Overview of lattice parameter a and shear modulus in crystals of space group Imm2 that contain copper

Calculated with EAM in LAMMPS, the lattice parameter a and shear modulus of 8 crystals of space group Imm2 that contain copper are collected in the table below.

| crystal | a (Å) | shear modulus (GPa) |
|---|---|---|
| CoNiCu | 2.5095 | 71 |
| Co2NiCu2 | 2.5123 | 68 |
| Co2NiCu | 2.5062 | 67 |
| Co3NiCu | 2.5092 | 67 |
| CoNi2Cu4 | 2.5237 | 66 |
| CoNiCu2 | 2.5148 | 63 |
| CoCu3Pt3 | 2.6336 | 46 |
| CoCuAg | 2.7336 | 31 |

The table shows a tendency for a larger lattice parameter a to go along with a lower shear modulus. One exception is CoNiCu: its lattice parameter a is larger than that of Co2NiCu (2.5095 Å against 2.5062 Å), yet its shear modulus is higher (71 GPa against 67 GPa). The highest shear modulus in the table belongs to CoNiCu (71 GPa), the lowest to CoCuAg (31 GPa).